**Results of a calculation of mean nearest-neighbour distance, density and band gap for crystals of space group P-43m**

For this numerical experiment the mean nearest-neighbour distance, density and band gap of 13 crystals of space group P-43m were calculated with RPBE, using GPAW, and the results are collected in the following table. The mean atomic mass is included for comparison. It follows from the formula and is not an outcome of the calculations.

```
crystal,mean atomic mass (u),mean nearest-neighbour distance (Å),density (g/cm³),band gap (eV)
AlB3N4,14.4,1.656,3.324,3.6
AlIn3N4,53.4,2.042,5.991,0.4
Y3AlN4,43.7,2.112,4.397,0.8
Zn4SeS3,54.6,2.408,4.170,1.8
Si3As4,54.8,2.444,4.002,0.5
Zn4Se3S,66.3,2.449,4.687,1.3
Si3Ge5,55.9,2.459,4.034,0.3
Ge3As4,73.9,2.528,4.934,0.3
Li4Zn4AsP3,38.1,2.537,3.740,1.1
Li4Zn4As3P,45.4,2.570,4.215,0.7
Si3Sn5,84.7,2.697,4.574,0.0
MgZn3Te4,91.4,2.732,4.772,1.3
Mg3ZnTe4,81.1,2.774,3.930,1.9
```

On the whole, the mean nearest-neighbour distance is larger where the mean atomic mass is higher, even if not every pair of crystals follows this pattern. One pair that departs from this trend is Zn4SeS3 and Li4Zn4AsP3. Although the mean atomic mass of Zn4SeS3 is higher (54.6 u compared with 38.1 u), its mean nearest-neighbour distance of 2.408 Å is smaller than the 2.537 Å found for Li4Zn4AsP3. Another exception is found when Zn4Se3S is compared with Li4Zn4As3P. With 66.3 u against 45.4 u, Zn4Se3S has the higher mean atomic mass of the two, yet its mean nearest-neighbour distance is smaller, namely 2.449 Å as opposed to 2.570 Å for Li4Zn4As3P.